This table gives calculated minimum direct gap, electron affinity and mean nearest-neighbour distance for 7 films with (0001) faces. The method is PBE, and the program is VASP.

| crystal | crystal structure | film | minimum direct gap (eV) | electron affinity (eV) | mean nearest-neighbour distance (Å) |
|---|---|---|---|---|---|
| La2O3(0001) | P-3m1 | 12.4 Å | 4.12 | 1.52 | 2.44 |
| MgO(0001) | P6_3/mmc | 10.6 Å | 3.42 | 2.21 | 2.03 |
| Ga2O3(0001) | – | 9 Å, Ga at the surface | 2.67 | 4.22 | 1.90 |
| SrMgCdP2(0001) | – | 15 Å, Mg at the surface | 1.10 | 2.73 | 2.73 |
| SrZnCdP2(0001) | – | 15 Å, Zn at the surface | 0.48 | 4.45 | 2.71 |
| Rh4Ir2S9(0001) | – | 8 Å, Ir at the surface | 0.39 | 5.11 | 2.28 |
| Sn3N4(0001) | P6_3/m | 6.9 Å | 0.26 | 5.55 | 2.02 |

As a rule, though not without exceptions, a larger minimum direct gap goes with a smaller electron affinity in this table. Compare Ga2O3(0001) with SrMgCdP2(0001): a larger minimum direct gap for Ga2O3(0001) (2.67 eV against 1.10 eV) comes with a larger electron affinity (4.22 eV against 2.73 eV). The 3 crystals that contain oxygen have a mean electron affinity of 2.65 eV, the others one of 4.46 eV.